**Values of outward shift of the neighbours, defect formation energy and maximum shift of a host atom for point defects in crystals that contain molybdenum**

Calculations with PBE+D3(BJ) in GPAW 26.7.0 gave outward shift of the neighbours, defect formation energy and maximum shift of a host atom for 11 point defects in crystals that contain molybdenum. The table collects the results.

```
crystal    crystal structure                                                                         defect  mean outward shift of neighbours (Å)  defect formation energy (eV)  max. shift of a host atom (Å)
TaMoSe2S2               P3m1                              S-on-Se antisite (next to 3 Ta), cell of 24 atoms                                 −0.03                        −0.654                          0.028
NbMoSe2S2              P-6m2                                                    S vacancy, cell of 23 atoms                                  0.14                         2.926                          0.340
Mo2TeS3                 P3m1                            Mo vacancy (next to 3 S and 3 Te), cell of 23 atoms                                 −0.07                         3.972                          0.140
NbMoSe4                P-6m2                                            Nb-on-Mo antisite, cell of 24 atoms                                  0.03                        −0.538                          0.030
Mo2SeS3                 P3m1                            Mo vacancy (next to 3 S and 3 Se), cell of 23 atoms                                 −0.05                         5.816                          0.100
NbMoS4                 P-6m2                                            Mo-on-Nb antisite, cell of 24 atoms                                 −0.03                         0.419                          0.034
Mo4TeSeS6                 Cm                               Se-on-S antisite (site 4 of 6), cell of 24 atoms                                  0.03                         0.435                          0.027
Mo2TeSeS2               P3m1                                      S vacancy (site 2 of 2), cell of 23 atoms                                 −0.01                         3.632                          0.075
WMoSeS3                 P3m1                                             W-on-Mo antisite, cell of 24 atoms                                  0.00                         0.141                          0.005
WMoSe2S2                P3m1                                     W vacancy (next to 6 Se), cell of 35 atoms                                 −0.10                         4.877                          0.112
WMoSe4                 P-6m2  Mo-on-W antisite, +0.75% biaxial strain in the (0001) plane, cell of 24 atoms                                  0.00                        −0.381                          0.006
```

The maximum shift of a host atom and the defect formation energy tend to rise together in this table. One exception is the S-on-Se antisite in TaMoSe2S2. Its maximum shift of a host atom of 0.028 Å exceeds the 0.005 Å of the W-on-Mo antisite in WMoSeS3. Its defect formation energy, −0.654 eV, is nevertheless lower than the 0.141 eV of the W-on-Mo antisite in WMoSeS3. Each defect is neutral. Atoms added or removed are taken from or given to the pure elements.